# Calculated lattice parameter a, density and formation energy of crystals of space group Pm-3m that contain nitrogen

This table gives lattice parameter a, density and formation energy for 9 crystals of space group Pm-3m that contain nitrogen. Calculations done in UPET at the PET-OMat-S level.

| crystal | a (Å) | density (g/cm³) | formation energy (eV/atom) |
|---|---|---|---|
| Ti4CN3 | 4.272 | 5.23 | -1.576 |
| Zr3AlN | 4.457 | 5.90 | -0.935 |
| Mn3AlN | 3.774 | 6.36 | -0.414 |
| ZnCr3N | 3.839 | 6.91 | -0.176 |
| ZnCd3N | 4.638 | 6.93 | 0.477 |
| Zr4CN3 | 4.624 | 7.04 | -1.625 |
| Sm3InN | 4.955 | 7.91 | -0.958 |
| Lu3InN | 4.681 | 10.58 | -1.042 |
| Hf4CN3 | 4.564 | 13.42 | -1.644 |

Density runs from 5.23 g/cm³ for Ti4CN3 up to 13.42 g/cm³ for Hf4CN3. Crystals with a higher density mostly have a larger lattice parameter a too. Not without exceptions. Mn3AlN and Ti4CN3 go against this. Density: 6.36 g/cm³ for Mn3AlN, 5.23 g/cm³ for Ti4CN3. Lattice parameter a: 3.774 Å for Mn3AlN, 4.272 Å for Ti4CN3. So Mn3AlN has the higher density but the smaller lattice parameter a. One element changes down a group: Ti4CN3 5.23 g/cm³, Zr4CN3 7.04 g/cm³, Hf4CN3 13.42 g/cm³. Density rises at each step. Density is almost equal for ZnCr3N and ZnCd3N, at 6.91 g/cm³ and 6.93 g/cm³. But lattice parameter a is 3.839 Å for ZnCr3N and 4.638 Å for ZnCd3N.